## A table of effective hole mass, mean nearest-neighbour distance, density and effective electron mass for crystals that contain scandium

Calculations with PBE in the unnamed plane-wave code supply the effective hole mass, mean nearest-neighbour distance, density and effective electron mass of 20 crystals that contain scandium, which the following table sets side by side.

```
crystal      structure  hole mass (mₑ)  mean nearest-neighbour distance (Å)  density (g/cm³)  electron mass (mₑ)
KScF4            I-4m2           3.801                               2.0687             2.51                 2.4
LuScSi2O7           C2           2.979                               1.7367             4.77                 2.3
Sc4Se3O3           R32           0.472                               2.3100             4.43                 2.1
YScAl2O6          Imm2           1.165                               1.9525             4.67                 1.5
La2ScAlO6           R3           1.963                               2.0709             5.42                 1.0
La2ScAlO6        P-6m2           2.365                               2.0603             5.09                 1.0
LaScO3          I4/mcm           0.804                               2.1595             5.74                 0.9
YScAl2O6        P4/mmm           0.706                               1.9841             4.73                 0.7
NaScZr2O6         Amm2           1.857                               2.0391             4.03                 0.6
Sc3InN4           R-3m           0.405                               2.2665             5.35                 0.4
ScTaPb2O6         Amm2           0.627                               2.0528             8.60                 0.4
Y2Sc2InN5         C2/m           0.523                               2.3044             5.72                 0.4
Sc3Zn2GaO8        R-3m           1.464                               2.0433             4.64                 0.3
YSc2GaN4        I4/mmm           0.407                               2.1931             5.25                 0.3
Y2ScIn3N6           Pm           0.681                               2.1868             5.78                 0.3
ScGaInN3          C2/m           0.554                               2.1953             6.56                 0.2
ScGaAu2S4        P-3m1           0.667                               2.3573             6.01                 0.2
ScGaInN3          C2/c           0.860                               2.1852             6.53                 0.2
YScAl2In4N8       Fmm2           0.540                               2.2085             6.55                 0.1
Sc3GaIn2N6        C2/m           0.621                               2.2237             6.09                 0.1
```

Where the density is higher, the effective electron mass tends to be smaller. The trend does not hold for La2ScAlO6 (R3) and Sc3Zn2GaO8. The density of La2ScAlO6 (R3) (5.42 g/cm³) exceeds that of Sc3Zn2GaO8 (4.64 g/cm³), while the effective electron mass of La2ScAlO6 (R3) (1.0 mₑ) is larger than the 0.3 mₑ of Sc3Zn2GaO8. The density ranges from 2.51 g/cm³ for KScF4 up to 8.60 g/cm³ for ScTaPb2O6. The density barely separates LuScSi2O7 (4.77 g/cm³) from YScAl2O6 (P4/mmm) (4.73 g/cm³). The effective electron mass does, with 2.3 mₑ against 0.7 mₑ.